### Computed elastic constant C33 and bulk modulus of selected crystals that contain sulfur

This table covers 12 crystals that contain sulfur. For each of them it gives the elastic constant C33 and bulk modulus. The values come from MACE-MPA-0+D3(BJ) calculations run in MACE 0.3.16.

```json
[
  {"crystal": "GaIn3Te2S2 (P3m1)", "C33 (GPa)": 38, "bulk modulus (GPa)": 24.57},
  {"crystal": "SnS2 (P4_2/nmc)", "C33 (GPa)": 26, "bulk modulus (GPa)": 29.21},
  {"crystal": "SiS2 (P4_2/nmc)", "C33 (GPa)": 32, "bulk modulus (GPa)": 33.17},
  {"crystal": "AlGaSeS (P3m1)", "C33 (GPa)": 35, "bulk modulus (GPa)": 33.46},
  {"crystal": "Sn2TeS3 (R-3m)", "C33 (GPa)": 97, "bulk modulus (GPa)": 42.08},
  {"crystal": "SnS2 (CdI2 type)", "C33 (GPa)": 38, "bulk modulus (GPa)": 42.24},
  {"crystal": "WS2 (R3m)", "C33 (GPa)": 44, "bulk modulus (GPa)": 59.74},
  {"crystal": "ZnHgS2 (R3m)", "C33 (GPa)": 121, "bulk modulus (GPa)": 65.22},
  {"crystal": "MoSeS (P6_3mc)", "C33 (GPa)": 81, "bulk modulus (GPa)": 71.30},
  {"crystal": "WMoS4 (P-6m2)", "C33 (GPa)": 65, "bulk modulus (GPa)": 72.44},
  {"crystal": "MgZn4S5 (R3m)", "C33 (GPa)": 133, "bulk modulus (GPa)": 72.96},
  {"crystal": "GaCuS2 (R-3m)", "C33 (GPa)": 295, "bulk modulus (GPa)": 81.25}
]
```

- GaCuS2 has the highest elastic constant C33 of the table, 295 GPa. SnS2 (P4_2/nmc) has the lowest, 26 GPa.
- In most pairs of crystals, the one with the higher elastic constant C33 also has the higher bulk modulus.
- An exception appears with GaIn3Te2S2 and SiS2. With 38 GPa, GaIn3Te2S2 has the higher elastic constant C33, while SiS2 has 32 GPa. The bulk modulus of GaIn3Te2S2, 24.57 GPa, is lower than the 33.17 GPa of SiS2.